The table below lists the volume per atom and formation energy of 8 crystals of space group Amm2, which I calculated with PBE in GPAW 26.7.0.

\begin{tabular}{lrr}
\hline
crystal & volume per atom (Å³) & formation energy (eV/atom) \\
\hline
ZrWSi2Ge2 & 15.9 & -0.215 \\
Zr3Ta3Sb4 & 21.3 & -0.170 \\
ZrHfRe2Si2 & 16.0 & -0.764 \\
Ca2CdPd & 27.1 & -0.492 \\
Y2GaIn2As & 23.5 & -0.628 \\
LaYRe4Si2C2 & 16.1 & -0.451 \\
Nb5MoN6 & 10.5 & -0.993 \\
MnFeCoNi & 11.9 & -0.004 \\
\hline
\end{tabular}

Within this set, the volume per atom and the formation energy vary without any evident connection. The volume per atom ranges from 10.5 Å³ for Nb5MoN6 to 27.1 Å³ for Ca2CdPd. The volume per atom of ZrWSi2Ge2 (15.9 Å³) is close to that of ZrHfRe2Si2 (16.0 Å³), whereas the formation energy is −0.215 eV/atom for ZrWSi2Ge2 and −0.764 eV/atom for ZrHfRe2Si2.